The entries in the table are the density and volume per atom of 7 crystals with the wurtzite structure, computed with r2SCAN+rVV10 in VASP 6.6.1. The column with the mean atomic mass is taken from the formula of each crystal rather than computed.

```
crystal  mean atomic mass (u)  density (g/cm³)  volume per atom (Å³)
CdTe                   120.00             5.73                  34.8
AlN                     20.49             3.29                  10.3
SnSe                    98.84             4.86                  33.8
SiC                     20.05             3.23                  10.3
BN                      12.41             3.49                   5.9
CdSe                    95.69             5.55                  28.6
ZnS                     48.72             4.17                  19.4
```

The volume per atom and the mean atomic mass go roughly hand in hand: a larger volume per atom usually comes with a higher mean atomic mass. Of the crystals listed, CdTe has the largest volume per atom, 34.8 Å³, and BN the smallest, 5.9 Å³.